**Density and volume per atom for a set of crystals of two elements**

I calculated the density and volume per atom of 14 crystals of two elements with PBE in the unnamed plane-wave code, and the results are in the table below. Unlike the other columns, the mean atomic mass was not calculated but taken from the formula.

| crystal | structure | density (g/cm³) | volume per atom (Å³) | mean atomic mass (u) |
|---|---|---|---|---|
| SiC | Pbam | 3.18 | 10.47 | 20.0 |
| SiP5 | P6/mmm | 3.19 | 15.87 | 30.5 |
| Si7C | P-43m | 2.47 | 17.52 | 26.1 |
| Bi2Se3 | R-3m | 6.86 | 31.69 | 131.0 |
| Si7Ge | P-43m | 2.69 | 20.80 | 33.7 |
| Ta3S4 | R-3m | 8.34 | 19.09 | 95.9 |
| MgO2 | Pa-3 | 3.19 | 9.78 | 18.8 |
| CdS | P3m1 | 4.61 | 26.03 | 72.2 |
| RbTi | WC type | 3.67 | 30.19 | 66.7 |
| ZrB2 | Pmmn | 5.23 | 11.95 | 37.6 |
| Zn6O | P-31c | 6.73 | 14.40 | 58.3 |
| MnBr3 | ReO3 type | 3.36 | 36.36 | 73.7 |
| AuRe2 | I4/mmm | 19.70 | 16.00 | 189.8 |
| ZnO | P1 | 5.01 | 13.48 | 40.7 |

The volume per atom ranges from 9.78 Å³ for MgO2 to 36.36 Å³ for MnBr3. On the whole, the volume per atom tends to be larger where the mean atomic mass is higher. Compare AuRe2 and RbTi: the mean atomic mass is higher for AuRe2 (189.8 u, against 66.7 u), but the volume per atom is smaller (16.00 Å³, against 30.19 Å³). ZnO and Si7C go against the tendency as well: ZnO has the higher mean atomic mass (40.7 u against 26.1 u), yet its volume per atom of 13.48 Å³ is smaller than the 17.52 Å³ of Si7C. The 3 crystals that contain oxygen have a mean volume per atom of 12.55 Å³, the others one of 21.45 Å³.